**Maximum zone-centre phonon frequency without LO shift, volume per atom and formation energy of crystals that contain lead**

The table lists the maximum zone-centre phonon frequency without LO shift, volume per atom and formation energy of 10 crystals that contain lead. All values were calculated with PET-MAD-S 1.6 in UPET 0.3.1. These results say nothing about whether the crystals can be made. Some of them exist only on paper.

```
crystal     structure  max. phonon at Γ, no LO shift (cm⁻¹)  volume per atom (Å³)  formation energy (eV/atom)
Si5PbN8           I-4                               1030.85                10.674                      -0.721
Cd2PbS3         I-4m2                                275.22                28.415                      -0.675
ScPb2SbS6       Fm-3m                                422.89                23.949                      -0.579
CdHgPb3Se5       Imm2                                172.92                35.331                      -0.439
Pb2SbBr          P3m1                                125.75                38.634                      -0.437
Si4PbC5           R3m                                890.37                11.853                       0.201
SiGe4Pb3        P-43m                                329.21                29.182                       0.218
Ge5Pb            P2_1                                252.88                23.412                       0.252
Ru2Pb3          P-4c2                                213.22                21.209                       0.272
Ge2SnPb5C4       P3m1                                590.56                22.189                       1.036
```

Pb2SbBr has the largest volume per atom in the table, at 38.634 Å³. Si5PbN8 has the smallest volume per atom, at 10.674 Å³. The maximum zone-centre phonon frequency without LO shift and the volume per atom tend to move in opposite directions. A crystal with a higher maximum zone-centre phonon frequency without LO shift usually has a smaller volume per atom. An exception is ScPb2SbS6. Its maximum zone-centre phonon frequency without LO shift is higher than that of Ru2Pb3, at 422.89 cm⁻¹ against 213.22 cm⁻¹. Its volume per atom is larger, though, at 23.949 Å³ against 21.209 Å³. Taking only the 3 crystals that contain silicon, the mean volume per atom is 17.236 Å³. Taking all the others, it is 27.591 Å³.